Change in volume per atom and density of states near the Fermi level of point defects in crystals that contain silicon

The unnamed code was used to calculate the change in volume per atom and density of states near the Fermi level of 12 point defects in crystals that contain silicon with r2SCAN, and the results were entered in the table.

| crystal | crystal structure | defect | change in volume (%) | DOS within 0.4 eV of the Fermi level (states/eV per atom) |
|---|---|---|---|---|
| PtSi | Pnma | Cd-doped, cell of 32 atoms | 1.4 | 0.221 |
| Si4GeSn2C5 | Cm | Sb-doped, cell of 36 atoms | 2.8 | 0.093 |
| TiTaSi4 | Amm2 | Sb-doped, cell of 30 atoms | 3.0 | 0.422 |
| NbReSi | P-62m | Ge-doped, cell of 27 atoms | 1.4 | 0.445 |
| SiGe3Sn2 | P3m1 | 5.56% In | -0.1 | 0.084 |
| LaPt3Si | P4mm | Ga-doped, cell of 30 atoms | 0.6 | 0.461 |
| SiGe5Sn2 | R3m | 25% Bi | 3.0 | 0.203 |
| SnGeSiC | R3m | N-doped, cell of 28 atoms | 0.4 | 0.107 |
| NiPdSi | P-62m | 11.1% Pt | 0.2 | 0.232 |
| CoPtSiGe | Pm | 25% Ga | 1.1 | 0.283 |
| Ti3Ta3Si2C4 | P3m1 | Hf-doped, cell of 48 atoms | 0.5 | 0.336 |
| Si13C3 | Pm | 3.85% Sb | 3.9 | 0.131 |

No clear relation between the density of states near the Fermi level and the change in volume per atom appeared in this table. No crystal in the table exceeded Si13C3 with 3.85% Sb in change in volume per atom, which came to 3.9 %, and none fell below SiGe3Sn2 with 5.56% In, at -0.1 %.